This file covers 10 point defects in crystals that contain cobalt. Their change in volume per atom and distance to the site's neighbours are results of calculations with PET-OMat-S in UPET 0.3.1, not measured values.

| crystal | crystal structure | defect | change in volume (%) | mean distance to neighbours (Å) |
|---|---|---|---|---|
| CoNi2RuSi8 | P2/m | Al-doped, cell of 24 atoms | 3.60 | 2.5454 |
| CoCuPt | P3m1 | 25% Ag | 3.40 | 2.7174 |
| FeCo2Si | Heusler | Sb-doped, cell of 32 atoms | 2.58 | 2.5503 |
| CoNi2PtSi4 | Pm | 12.5% Ga | 1.46 | 2.5481 |
| AlCoCuRu | I-4m2 | Ga-doped, cell of 32 atoms | 0.63 | 2.6387 |
| Co2NiPtSi4 | Pm | 6.25% Al | 0.51 | 2.5255 |
| CoPd | P3m1 | 6.25% Fe | 0.23 | 2.6691 |
| Fe2Co3Ni3 | P-4m2 | Mn-doped, cell of 32 atoms | 0.22 | 2.5140 |
| Co3IrRu | Cm | 14.3% Cu | 0.14 | 2.5844 |
| Co3Sn2S2 | R-3m | Sb-doped, cell of 28 atoms | -0.02 | 2.7331 |

In this table, the distance to the site's neighbours and the change in volume per atom show no clear relation. The mean distance to the site's neighbours is 2.5332 Å for the 4 crystals that contain nickel and 2.6488 Å for the rest of the table.

Within the table, the distance to the site's neighbours is largest for Sb-doped Co3Sn2S2, at 2.7331 Å, and smallest for Mn-doped Fe2Co3Ni3, at 2.5140 Å. Al-doped CoNi2RuSi8 and CoNi2PtSi4 with 12.5% Ga have nearly the same distance to the site's neighbours (2.5454 Å and 2.5481 Å) but clearly different values of the change in volume per atom (3.60 % and 1.46 %).